This table gives calculated net spin moments per atom for 13 crystals of three elements. The method is LDA, and the calculations were done in FLEUR. The structures come from an earlier relaxation with r2SCAN. The mean atomic mass comes from the formula alone, not from the calculations.

```json
[
  {"crystal": "KCoF3", "structure": "P4/mmm", "mean atomic mass (u)": 31, "net moment per atom (μB)": 0.00},
  {"crystal": "NiBiO3", "structure": "R3m", "mean atomic mass (u)": 63, "net moment per atom (μB)": 0.00},
  {"crystal": "CsMnBi", "structure": "P4/nmm", "mean atomic mass (u)": 132, "net moment per atom (μB)": 0.00},
  {"crystal": "GaNi9Ge2", "structure": "P-3m1", "mean atomic mass (u)": 62, "net moment per atom (μB)": 0.00},
  {"crystal": "TlCoF3", "structure": "P4/mmm", "mean atomic mass (u)": 64, "net moment per atom (μB)": 0.00},
  {"crystal": "AlNiCu3", "structure": "Cm", "mean atomic mass (u)": 55, "net moment per atom (μB)": 0.00},
  {"crystal": "V2AlB2", "structure": "Cmmm", "mean atomic mass (u)": 30, "net moment per atom (μB)": 0.01},
  {"crystal": "Mn2AlB2", "structure": "Cmmm", "mean atomic mass (u)": 32, "net moment per atom (μB)": 0.11},
  {"crystal": "VAlO3", "structure": "cubic perovskite", "mean atomic mass (u)": 25, "net moment per atom (μB)": 0.40},
  {"crystal": "TaCrN2", "structure": "P4/mmm", "mean atomic mass (u)": 65, "net moment per atom (μB)": 0.58},
  {"crystal": "CaMnO3", "structure": "Pnma", "mean atomic mass (u)": 29, "net moment per atom (μB)": 0.60},
  {"crystal": "BiFeO3", "structure": "R3m", "mean atomic mass (u)": 63, "net moment per atom (μB)": 0.77},
  {"crystal": "Co2NiPt", "structure": "Pmmm", "mean atomic mass (u)": 93, "net moment per atom (μB)": 1.10}
]
```

Knowing the net spin moment per atom of a crystal here says little about its mean atomic mass.